### Crystals of three elements and their band gaps

For 10 crystals of three elements, the band gaps were calculated with vdW-DF-cx, using SIESTA, and the results are collected in the following table. Structural relaxation was carried out beforehand, with LDA. The mean atomic mass is included for reference. It is derived from the formula, not from the calculations.

```
crystal            mean atomic mass (u)  band gap (eV)
ZrTiO4 (Cmmm)                      33.8          2.178
ScInO3 (R3c)                       41.6          3.007
Ti3Cr3S (Cm)                       47.4          0.000
Ni4SiGe3 (Pmn2_1)                  60.1          0.000
FeNi2Pt (Pmmm)                     92.1          0.000
Ni3Sn2Sb2 (C2/m)                   93.9          0.000
LiLaI4 (Pmc2_1)                   108.9          2.083
NaLaI4 (Pmc2_1)                   111.6          2.247
AgPtMo2 (Pmm2)                    123.7          0.000
LaAgI4 (Pmc2_1)                   125.7          1.778
```

Knowing the band gap of a crystal in this table does not allow a reliable estimate of its mean atomic mass. The 3 crystals that contain nickel have a mean band gap of 0.000 eV, while the others have one of 1.613 eV.